Here we collect 7 crystals of three elements. For each, the bulk modulus, Young's modulus, elastic constant C11 and density were calculated with PET-MAD-S 1.6+D3(BJ), using UPET 0.3.1.

| crystal | structure | bulk modulus (GPa) | Young's modulus (GPa) | C11 (GPa) | density (g/cm³) |
|---|---|---|---|---|---|
| Bi4Te3Se3 | R-3m | 32.97 | 45.0 | 67.55 | 7.627 |
| Hf2Se3S | P3m1 | 35.16 | 53.9 | 123.75 | 7.117 |
| AgInTe2 | I-42d | 42.75 | 28.4 | 49.88 | 5.938 |
| Cd2TeSe | R3m | 43.77 | 38.0 | 65.75 | 5.698 |
| Mg3Se2S | P3m1 | 51.53 | 48.7 | 82.21 | 2.948 |
| Zn3Te2Se | I-4m2 | 52.92 | 68.4 | 93.83 | 5.639 |
| AlGa4N5 | R3m | 196.36 | 289.6 | 387.16 | 5.630 |

Among these crystals, AlGa4N5 has the highest bulk modulus, at 196.36 GPa, and Bi4Te3Se3 the lowest bulk modulus, at 32.97 GPa. Crystals with a higher bulk modulus mostly have a lower density, although this is a tendency rather than a strict rule. Compare Zn3Te2Se with Mg3Se2S. Although the bulk modulus of Zn3Te2Se (52.92 GPa) is higher than that of Mg3Se2S (51.53 GPa), the density of Zn3Te2Se (5.639 g/cm³) is higher than that of Mg3Se2S (2.948 g/cm³). If we separate out the 4 crystals that contain tellurium, their bulk modulus averages 43.10 GPa. For the rest, the average is 94.35 GPa.